Listed are 9 films with (001) faces that contain silicon. For each, ionisation energy, electron affinity and minimum direct gap were calculated with PBEsol, using Quantum ESPRESSO.

```
crystal         crystal structure                    film  ionisation energy (eV)  electron affinity (eV)  minimum direct gap (eV)
SiGeO4(001)                P2_1/c                   4.7 Å                    8.22                    3.94                      4.3
ZrSiO4(001)                     –   8 Å, O at the surface                    7.43                    3.30                      4.2
Al2Si2O7(001)                   –  9 Å, Al at the surface                    6.98                    2.21                      4.8
SiGeN2O(001)                 P2_1                  19.3 Å                    6.55                    3.74                      3.0
Si2Te3O10(001)                  –  9 Å, Si at the surface                    6.44                    3.16                      3.3
LiInSi2O6(001)               C2/c                  10.1 Å                    6.08                    4.40                      1.7
Si(001)                      C2/m         7.9 Å, H-capped                    4.98                    4.01                      1.2
Si3Ge(001)                   P2/m        13.4 Å, H-capped                    4.37                    3.80                      0.6
BaSiN2(001)                  Cmce                  11.3 Å                    3.32                    1.25                      2.2
```

The largest value of minimum direct gap belongs to Al2Si2O7(001) (4.8 eV), the smallest to Si3Ge(001) (0.6 eV). In most cases, the higher the ionisation energy, the larger the minimum direct gap. Si(001) departs from the tendency relative to BaSiN2(001): ionisation energy 4.98 eV against 3.32 eV, minimum direct gap 1.2 eV against 2.2 eV. Its minimum direct gap is thus smaller although its ionisation energy is higher. The 6 crystals that contain oxygen have a mean minimum direct gap of 3.5 eV. For the others, the mean is 1.3 eV.